Computed mean nearest-neighbour distances of crystals of space group Pc

The following mean nearest-neighbour distances values were obtained from unnamed-code calculations with PBEsol. The set comprised 11 crystals of space group Pc. The mean atomic mass listed was obtained from the formula of each crystal.

```
crystal,mean nearest-neighbour distance (Å),mean atomic mass (u)
AlGa2InSb4,2.67,96.04
PdPtI4,2.60,134.85
Nb2AsP,2.54,72.93
ZrVSe4,2.52,76.34
Ga2CuAgTe3Se,2.49,96.58
Si3Ge3Sn2,2.45,67.45
PdPtBr4,2.43,103.52
PdPtCl4,2.29,73.88
ZrHfO4,2.06,55.62
TiNbO4,1.98,34.13
HfVO4,1.89,48.90
```

Crystals with a higher mean atomic mass generally had a larger mean nearest-neighbour distance as well. The trend did not hold for PdPtBr4 compared with Nb2AsP. Although PdPtBr4 had the higher mean atomic mass (103.52 u versus 72.93 u), its mean nearest-neighbour distance (2.43 Å) was smaller than that of Nb2AsP (2.54 Å). Another departure from the tendency was recorded for PdPtCl4 against Si3Ge3Sn2. Although PdPtCl4 had the higher mean atomic mass of the two (73.88 u versus 67.45 u), its mean nearest-neighbour distance was smaller than that of Si3Ge3Sn2 (2.29 Å versus 2.45 Å). For PdPtCl4 2.29 Å, PdPtBr4 2.43 Å, PdPtI4 2.60 Å, with one element moving down its group, each step gave a higher mean nearest-neighbour distance. Of all entries, AlGa2InSb4 had the largest mean nearest-neighbour distance (2.67 Å) and HfVO4 the smallest (1.89 Å).